Listed here are 17 crystals of four elements with their mean nearest-neighbour distance, formation energy and density. These are calculated values, obtained with r2SCAN in the unnamed plane-wave code, not measurements. The mean atomic mass is given from the formula of each crystal. No calculation of the structure enters it.

| crystal | structure | mean nearest-neighbour distance (Å) | mean atomic mass (u) | formation energy (eV/atom) | density (g/cm³) |
|---|---|---|---|---|---|
| TiRuWC | P-6m2 | 2.256 | 86 | -0.4034 | 11.3 |
| NiPtSiGe | P2_1/m | 2.366 | 89 | -0.4780 | 10.3 |
| ZrTa2NbSi2 | Fmm2 | 2.636 | 100 | -0.6526 | 9.9 |
| NiRuSiSn | Pmn2_1 | 2.394 | 77 | -0.3289 | 8.2 |
| ZrTi2Pb3O9 | Pm | 2.014 | 64 | -2.5935 | 7.8 |
| Sr2TaAlO6 | Fm-3m | 2.088 | 48 | -3.3734 | 6.7 |
| Ba2MnMoO6 | I4/mmm | 2.145 | 52 | -2.6845 | 6.3 |
| Sr2HfTiO6 | Amm2 | 2.078 | 50 | -3.5234 | 6.3 |
| TiVWSi6 | P2 | 2.496 | 50 | -0.4298 | 6.3 |
| Ba3ZrTi2O9 | P-3m1 | 2.166 | 50 | -3.4691 | 6.1 |
| SrBiAsO6 | P312 | 1.957 | 52 | -1.6864 | 6.1 |
| In2CuAsTe2 | I-4m2 | 2.620 | 104 | -0.3714 | 5.8 |
| MgCd2SnO4 | P3m1 | 2.125 | 54 | -1.4422 | 5.7 |
| Ti2NbSi4Ge2 | C222 | 2.567 | 50 | -0.4620 | 5.6 |
| Mg2Cd2HgTe5 | C2 | 2.809 | 111 | -0.6846 | 5.3 |
| LuYSi2O7 | C2 | 1.735 | 39 | -3.5015 | 5.1 |
| Al8CoCuRu2 | P4/mmm | 2.462 | 45 | -0.4236 | 4.6 |

Of the crystals listed, Mg2Cd2HgTe5 has the largest mean nearest-neighbour distance, at 2.809 Å, and LuYSi2O7 has the smallest mean nearest-neighbour distance, at 1.735 Å. As a rule, crystals with a higher formation energy also have a larger mean nearest-neighbour distance, though the tendency is not strict. Compare TiRuWC with Mg2Cd2HgTe5: the formation energy of TiRuWC is higher (-0.4034 eV/atom against -0.6846 eV/atom), while its mean nearest-neighbour distance is smaller (2.256 Å against 2.809 Å). This runs against the tendency.

It should be kept in mind that not every crystal listed here is known to be makeable. Some have so far been studied only in calculations.